For 9 crystals of three elements, r2SCAN+D3(BJ)-ATM calculations in the unnamed plane-wave code yield the density, volume per atom and band gap shown in the table. The mean atomic mass column reflects the formula of each crystal, not a computed value.

```
crystal,density (g/cm³),volume per atom (Å³),band gap (eV),mean atomic mass (u)
HgZnTe2 (P-4m2),6.9,31.4,0.523,130.3
InCuTe2 (P-4m2),6.0,29.9,0.356,108.4
LuYCl6 (C2),3.3,29.6,5.173,59.6
AlInAs2 (P-4m2),4.8,25.2,1.269,72.9
GaInP2 (P-4m2),4.5,22.7,1.423,61.6
Ca2NCl (R-3m),2.9,18.7,2.683,32.4
ReMo3S8 (P-6m2),5.6,18.1,0.000,60.9
MgSnO2 (Imma),4.4,16.4,2.056,43.8
YNbO4 (C2/c),5.6,12.2,4.138,41.0
```

The density ranges from 2.9 g/cm³ for Ca2NCl up to 6.9 g/cm³ for HgZnTe2. A higher density usually goes with a higher mean atomic mass in this set. The trend fails for YNbO4 against GaInP2: YNbO4 leads in density (5.6 g/cm³ against 4.5 g/cm³), but its mean atomic mass is lower (41.0 u against 61.6 u). Density is mean atomic mass divided by volume per atom. For GaInP2 the volume per atom is 22.7 Å³, against 12.2 Å³ for YNbO4, and this is enough to make GaInP2 the less dense crystal although its atoms are heavier.